**Films with (010) faces that contain oxygen: calculated minimum direct gap, ionisation energy and electron affinity**

We calculated the minimum direct gap, ionisation energy and electron affinity of 7 films with (010) faces that contain oxygen with HSE03 in the unnamed plane-wave code, and the table collects the results. Each crystal structure had been relaxed with PBEsol beforehand.

```
crystal         crystal structure    film  minimum direct gap (eV)  ionisation energy (eV)  electron affinity (eV)
ZnCdO2(010)                Pmn2_1  18.3 Å                    0.673                    6.10                    5.45
Ta2O5(010)                   Cmmm  19.5 Å                    3.166                    6.47                    4.38
Y2Hf2O7(010)                 C2/m   9.4 Å                    4.889                    6.62                    1.86
Sc2TiSiO7(010)                 Cm  13.0 Å                    5.378                    7.19                    1.82
NbVO5(010)                     Cm   7.4 Å                    3.177                    7.89                    4.78
SiGeO4(010)                  Cmmm  12.2 Å                    3.935                    8.81                    4.94
SnO2(010)                    Pbca   9.7 Å                    3.078                    9.20                    6.20
```

The minimum direct gap ranges from 0.673 eV for ZnCdO2(010) to 5.378 eV for Sc2TiSiO7(010). The minimum direct gap and the electron affinity tend to move in opposite directions: a larger minimum direct gap usually means a smaller electron affinity. The tendency does not hold for SiGeO4(010) and Ta2O5(010). Although SiGeO4(010) has the larger minimum direct gap, 3.935 eV compared with 3.166 eV, its electron affinity of 4.94 eV is larger than the 4.38 eV of Ta2O5(010).